Calculated Debye temperature, elastic constant C33, Young's modulus and elastic constant C13 are given for 21 crystals of space group P3m1 that contain sulfur. The calculations used PET-MAD-S 1.6 and were run in UPET.

| crystal | elastic Debye temperature (K) | C33 (GPa) | Young's modulus (GPa) | C13 (GPa) |
|---|---|---|---|---|
| Nb4CS3 | 494.2 | 305 | 231.20 | 142 |
| Cu4TeSeS2 | 208.9 | 122 | 43.61 | 68 |
| ZnHgS2 | 216.0 | 122 | 54.99 | 45 |
| MgZn2Hg3S6 | 214.9 | 110 | 51.40 | 44 |
| Zn5Hg3SeS7 | 238.5 | 126 | 61.99 | 44 |
| Zn2BeS3 | 427.0 | 167 | 105.98 | 43 |
| CdHg2S3 | 156.3 | 82 | 34.32 | 43 |
| ZnBeS2 | 471.7 | 191 | 115.14 | 41 |
| SnPb2TeS2 | 200.2 | 69 | 61.49 | 39 |
| MgZn2SeS2 | 321.8 | 117 | 71.28 | 38 |
| MgHg7Se2S6 | 157.8 | 82 | 37.63 | 38 |
| MgZnSeS | 302.4 | 105 | 63.89 | 36 |
| Mg2Zn4Se3S3 | 299.9 | 118 | 67.52 | 36 |
| Zn6TeSe3S2 | 284.6 | 123 | 76.31 | 35 |
| Mg2Hg4Se3S3 | 175.1 | 84 | 40.74 | 35 |
| Zn2HgTe2S | 200.2 | 97 | 53.77 | 32 |
| Ga2CS | 459.8 | 156 | 145.28 | 31 |
| Hg4Te2SeS | 130.7 | 71 | 31.89 | 31 |
| Hg2TeS | 142.3 | 78 | 36.46 | 30 |
| Mg5HgTe3S3 | 223.1 | 74 | 43.24 | 29 |
| Ge8Sn4Te8SeS3 | 205.9 | 25 | 48.96 | 21 |

In general, the Debye temperature is higher where the Young's modulus is higher. The relation is a tendency, not a rule. The tendency does not hold for SnPb2TeS2 compared with Mg5HgTe3S3. With a higher Young's modulus (61.49 GPa, against 43.24 GPa for Mg5HgTe3S3), SnPb2TeS2 has a lower Debye temperature, 200.2 K against 223.1 K. Of the crystals listed, Nb4CS3 has the highest Young's modulus, at 231.20 GPa, and Hg4Te2SeS the lowest, at 31.89 GPa. The 10 crystals that contain mercury have a mean Young's modulus of 44.64 GPa. For the others the mean is 93.70 GPa.